Results for crystals that contain carbon: bulk modulus, shear modulus and formation energy

We calculate the bulk modulus, shear modulus and formation energy of 12 crystals that contain carbon with PET-OMat-S, using UPET 0.3.1, and collect the results in the table below.

| crystal | structure | bulk modulus (GPa) | shear modulus (GPa) | formation energy (eV/atom) |
|---|---|---|---|---|
| Ta4P3C | Pm-3m | 188 | 80 | −0.243 |
| TiNb3CN3 | P4/mmm | 280 | 130 | −0.996 |
| TaNb2C3 | Amm2 | 267 | 92 | −0.168 |
| NbW2C3 | P-6m2 | 257 | 74 | −0.048 |
| Nb4CN4 | I4/m | 221 | 109 | −0.804 |
| MgV2C2 | P4mm | 92 | 23 | 0.000 |
| NbAlC2 | P6_3mc | 152 | 60 | 0.075 |
| YMn2GeC | Cmcm | 135 | 70 | −0.465 |
| TiTa2CN2 | P-3m1 | 284 | 129 | −1.129 |
| Sc3CoB2C2 | Imm2 | 154 | 86 | −0.406 |
| TiNb2CN2 | I4/mmm | 258 | 145 | −1.026 |
| Zr3HfC2N2 | Pmm2 | 231 | 156 | −1.430 |

Crystals with a higher shear modulus mostly have a lower formation energy. TaNb2C3 departs from this tendency. Its shear modulus is higher than that of YMn2GeC (92 GPa against 70 GPa), but its formation energy is higher (−0.168 eV/atom against −0.465 eV/atom). NbAlC2 gives the highest formation energy, 0.075 eV/atom. At the other end, Zr3HfC2N2 gives −1.430 eV/atom. Grouping the 5 crystals that contain nitrogen gives a mean formation energy of −1.077 eV/atom. Outside this group the mean is −0.179 eV/atom.